For 10 lithium interstitials, the defect formation energy and density of states near the Fermi level were calculated with PBE+D3(BJ), using VASP. The results are given in the table below.

| crystal | crystal structure | defect | defect formation energy (eV) | DOS within 0.4 eV of the Fermi level (states/eV per atom) |
|---|---|---|---|---|
| TiSn2Se6 | R-3 | Li interstitial, cell of 37 atoms | −2.28 | 0.4 |
| Ti2TaSnSe8 | P2/m | Li interstitial, cell of 25 atoms | −1.86 | 0.4 |
| NbWSe2S2 | P-6m2 | Li interstitial, cell of 25 atoms | −1.84 | 0.3 |
| TiSe2 | CdI2 type | Li interstitial, −3.6% biaxial strain in the (0001) plane, cell of 28 atoms | −1.67 | 0.4 |
| Hf3TeSe3S2 | P3m1 | Li interstitial, cell of 37 atoms | −1.65 | 0.2 |
| ZrHfTe2Se2 | P3m1 | Li interstitial, cell of 25 atoms | −1.62 | 0.3 |
| PtSnSe3S | P3m1 | Li interstitial, cell of 25 atoms | −1.46 | 0.2 |
| HfTe2 | CdI2 type | Li interstitial, +1.2% biaxial strain in the (0001) plane, cell of 28 atoms | −1.37 | 0.3 |
| GaTe | P6_3/mmc | Li interstitial, cell of 33 atoms | −0.49 | 0.1 |
| SnO | P4/nmm | Li interstitial, −0.75% biaxial strain in the (001) plane, cell of 33 atoms | 0.02 | 0.1 |

The density of states near the Fermi level and the defect formation energy mostly move in opposite directions. A crystal with a higher density of states near the Fermi level usually has a lower defect formation energy. Compare the Li interstitial in HfTe2 and the Li interstitial in Hf3TeSe3S2: the density of states near the Fermi level is higher for the Li interstitial in HfTe2 (0.3 states/eV per atom as opposed to 0.2 states/eV per atom), yet the defect formation energy of the Li interstitial in HfTe2 is higher, at −1.37 eV against −1.65 eV.

Splitting the table by whether the crystals contain selenium gives 7 crystals with a mean defect formation energy of −1.77 eV, and a mean of −0.61 eV for the rest. Of the crystals in the table, the Li interstitial in SnO has the highest defect formation energy, at 0.02 eV, and the Li interstitial in TiSn2Se6 has the lowest, at −2.28 eV. The energies listed assume neutral defects and atoms exchanged with the pure elements.